# Table of electron affinity, band gap and ionisation energy for films with (010) faces

Below are the electron affinity, band gap and ionisation energy of 14 films with (010) faces. The values come from LAK calculations done in VASP 6.6.1, not from measurement. The crystal structures were relaxed beforehand with r2SCAN, a different method from the one used for these values.

| crystal | crystal structure | film | electron affinity (eV) | band gap (eV) | ionisation energy (eV) |
|---|---|---|---|---|---|
| HgP4(010) | P2_1/c | 15.6 Å | 4.3 | 0.902 | 5.233 |
| PbF2(010) | Pnma | 7.7 Å | 1.9 | 4.932 | 6.859 |
| Al3AsPN(010) | Imm2 | 7.4 Å | 3.7 | 1.232 | 4.955 |
| Al5SbAs2P2(010) | Imm2 | 8.1 Å | 4.0 | 1.112 | 5.108 |
| LiBO2(010) | P2_1/c | 10.9 Å | 0.9 | 5.899 | 6.803 |
| ZnBeHgTe3(010) | Cm | 8.5 Å | 3.3 | 1.982 | 5.320 |
| Sc4AlN5(010) | Immm | 4.4 Å | 2.3 | 1.445 | 3.729 |
| NbVO5(010) | Cm | 9.3 Å | 4.9 | 2.060 | 7.001 |
| OsP2(010) | Pnnm | 11.8 Å | 4.8 | 0.838 | 5.622 |
| NaNO2(010) | Imm2 | 5.4 Å | 3.8 | 2.994 | 6.785 |
| BaCSNCl(010) | P2_1/m | 9.3 Å | 1.4 | 4.614 | 6.004 |
| Cd4PbS5(010) | C2/m | 7.8 Å | 4.0 | 1.296 | 5.284 |
| Al2GaSb3(010) | Imm2 | 13.1 Å | 3.9 | 0.947 | 4.881 |
| BeCd4Te3Se2(010) | Cm | 4.3 Å | 3.3 | 2.512 | 5.816 |

NbVO5(010) has the highest ionisation energy in the table, 7.001 eV, and Sc4AlN5(010) the lowest, 3.729 eV. In most cases, the crystal with the larger band gap also has the higher ionisation energy. Compare Sc4AlN5(010) and OsP2(010): Sc4AlN5(010) has a larger band gap, 1.445 eV against 0.838 eV, and still its ionisation energy of 3.729 eV is lower than the 5.622 eV of OsP2(010).